# Point defects in crystals that contain selenium: maximum atomic spin moment and gap between filled and empty levels

Calculations with HSE06, run in VASP 6.6.1, supplied the maximum atomic spin moment and gap between filled and empty levels of the 9 point defects in crystals that contain selenium collected in the table below. Before these calculations, the crystal structures had been relaxed with a different method, r2SCAN+D3(BJ).

<table>
<tr><th>crystal</th><th>crystal structure</th><th>defect</th><th>max. spin moment of an atom (μB)</th><th>gap between filled and empty levels (eV)</th></tr>
<tr><td>Sb2Se3</td><td>Pnma</td><td>Ti-doped, cell of 40 atoms</td><td>0.89</td><td>1.27</td></tr>
<tr><td>SnSeS</td><td>P2/m</td><td>P-doped, cell of 24 atoms</td><td>0.30</td><td>0.68</td></tr>
<tr><td>MoSe2</td><td>P6_3/mmc</td><td>Sb-doped, cell of 24 atoms</td><td>0.29</td><td>0.00</td></tr>
<tr><td>W2Mo2TeSe7</td><td>Cm</td><td>Bi-doped, cell of 48 atoms</td><td>0.27</td><td>0.49</td></tr>
<tr><td>MoSeS</td><td>P-6m2</td><td>Cl-doped, cell of 24 atoms</td><td>0.23</td><td>0.00</td></tr>
<tr><td>WMo3Se2S6</td><td>Pmm2</td><td>Bi-doped, cell of 24 atoms</td><td>0.22</td><td>0.00</td></tr>
<tr><td>ScAlSe3</td><td>P3m1</td><td>Sn-doped, cell of 35 atoms</td><td>0.18</td><td>0.73</td></tr>
<tr><td>CdPSe3</td><td>R-3</td><td>12.5% S</td><td>0.17</td><td>0.91</td></tr>
<tr><td>Bi2TeSe2</td><td>R-3m</td><td>Bi-on-Se antisite, cell of 35 atoms</td><td>0.13</td><td>0.16</td></tr>
</table>

No consistent relation between the gap between filled and empty levels and the maximum atomic spin moment emerges from these values. The maximum atomic spin moment spans a range from 0.13 μB for the Bi-on-Se antisite in Bi2TeSe2 up to 0.89 μB for Ti-doped Sb2Se3.